**Films that contain arsenic: minimum direct gap and electron affinity**

For 8 films that contain arsenic, the minimum direct gap and electron affinity were calculated with HSE06 in the unnamed code. The values are given below. The calculations used structures previously relaxed with PBE.

| crystal | crystal structure | film | minimum direct gap (eV) | electron affinity (eV) |
|---|---|---|---|---|
| In4SbAs3(11-20) | P3m1 | 11.1 Å | 1.10 | 4.05 |
| GaIn4As5(010) | Imm2 | 10.8 Å | 1.18 | 4.07 |
| In4CdAs4S(11-20) | R3m | 6.5 Å | 1.41 | 4.15 |
| In2AsP(11-20) | R3m | 6.4 Å | 1.48 | 4.27 |
| Ga5As4P(11-20) | R3m | 8.1 Å | 2.01 | 3.72 |
| Al3GaInAs5(11-20) | R3m | 8.2 Å | 2.08 | 3.85 |
| Al2Ga3AsP4(11-20) | R3m | 7.9 Å | 2.30 | 3.96 |
| Al6As5P(10-10) | P31m | 18.1 Å | 2.33 | 3.65 |

As a rule, the minimum direct gap falls as the electron affinity rises in this table. Against the tendency, the minimum direct gap of In2AsP(11-20) is larger than that of In4SbAs3(11-20) (1.48 eV against 1.10 eV), although In2AsP(11-20) has the larger electron affinity (4.27 eV against 4.05 eV). A further exception is found for Al2Ga3AsP4(11-20) and Ga5As4P(11-20): Al2Ga3AsP4(11-20) has the larger electron affinity (3.96 eV against 3.72 eV), yet its minimum direct gap is larger than that of Ga5As4P(11-20) (2.30 eV against 2.01 eV). A mean electron affinity of 4.08 eV is found for the 5 crystals that contain indium, against 3.78 eV for the rest. The electron affinity ranges from 3.65 eV for Al6As5P(10-10) to 4.27 eV for In2AsP(11-20).